Table of lattice parameter a and formation energy, crystals of space group I4/mcm that contain tellurium

Set: 10 crystals of space group I4/mcm that contain tellurium. Quantities: lattice parameter a and formation energy. Source: PBE calculations in GPAW 26.7.0.

```
crystal  a (Å)  formation energy (eV/atom)
RbInTe2   9.04                       −0.71
KInTe2    8.80                       −0.71
InTlTe2   8.68                       −0.36
GaTlTe2   8.63                       −0.37
InTe      8.59                       −0.29
NaInTe2   8.40                       −0.58
GaTe      8.22                       −0.24
LiInTe2   8.16                       −0.49
CdPbTe2   8.10                       −0.29
ZnSnTe2   7.88                        0.07
```

- Top of the range in lattice parameter a: RbInTe2, 9.04 Å. Bottom: ZnSnTe2, 7.88 Å.
- In most cases, where the formation energy is higher, the lattice parameter a is smaller.
- InTlTe2 goes against this. Its formation energy is higher than that of NaInTe2 (−0.36 eV/atom against −0.58 eV/atom). Yet its lattice parameter a is larger (8.68 Å against 8.40 Å).
- The 6 crystals that contain indium have a mean lattice parameter a of 8.61 Å. The rest average 8.21 Å.